Listed here are 10 sheets that contain tellurium with their ionisation energy and energy above the bulk. These are calculated values, obtained with r2SCAN+rVV10 in the unnamed plane-wave code, not measurements.

```
crystal             form  ionisation energy (eV)  energy above the bulk (J/m²)
CoMoTeO6        2 layers                    6.50                          0.56
Bi2Te3      single layer                    5.63                          0.30
Bi4Sb2Te8S  single layer                    5.35                          0.29
InTe            2 layers                    5.33                          0.23
CrSiTe3         3 layers                    5.27                          0.29
PbBi2Te4        2 layers                    5.26                          0.29
SiSbTe3     single layer                    5.13                          0.28
WMoTe4          3 layers                    4.98                          0.34
WTe2            3 layers                    4.82                          0.38
SnTe            3 layers                    4.31                          0.50
```

Among these crystals the energy above the bulk is highest for CoMoTeO6 and lowest for InTe, with values of 0.56 J/m² and 0.23 J/m². Sorting the table by the energy above the bulk leaves the ionisation energy without any clear pattern.